# Results for crystals of space group P-6m2: band gaps

We calculated the band gaps of 8 crystals of space group P-6m2 with GLLB-SC, using GPAW 26.7.0. The results are collected in the table. The structures used here had been relaxed beforehand with PBE+D3(BJ). The column for mean atomic mass came from the formula alone, not from the calculations.

\begin{tabular}{lrr}
\hline
crystal & band gap (eV) & mean atomic mass (u) \\
\hline
AlBN2 & 5.14 & 16.5 \\
GaTe & 0.53 & 98.7 \\
W2TeSe3 & 0.90 & 122.0 \\
Al2SeS & 2.29 & 41.2 \\
Ga2SeS & 1.91 & 62.6 \\
WMoSe4 & 1.23 & 99.3 \\
W2SeS3 & 1.37 & 90.5 \\
In2SeS & 1.21 & 85.2 \\
\hline
\end{tabular}

At the top of the range for band gap was AlBN2 with 5.14 eV. At the bottom was GaTe with 0.53 eV. There was a general trend in the table for the mean atomic mass to be lower when the band gap was larger. The trend did not hold for W2TeSe3 and GaTe: W2TeSe3 had the larger band gap (0.90 eV, against 0.53 eV for GaTe), but its mean atomic mass, 122.0 u, was higher than that of GaTe, 98.7 u. The band gap fell steadily along Al2SeS 2.29 eV, Ga2SeS 1.91 eV, In2SeS 1.21 eV, a series in which one element was replaced by the next one down its group.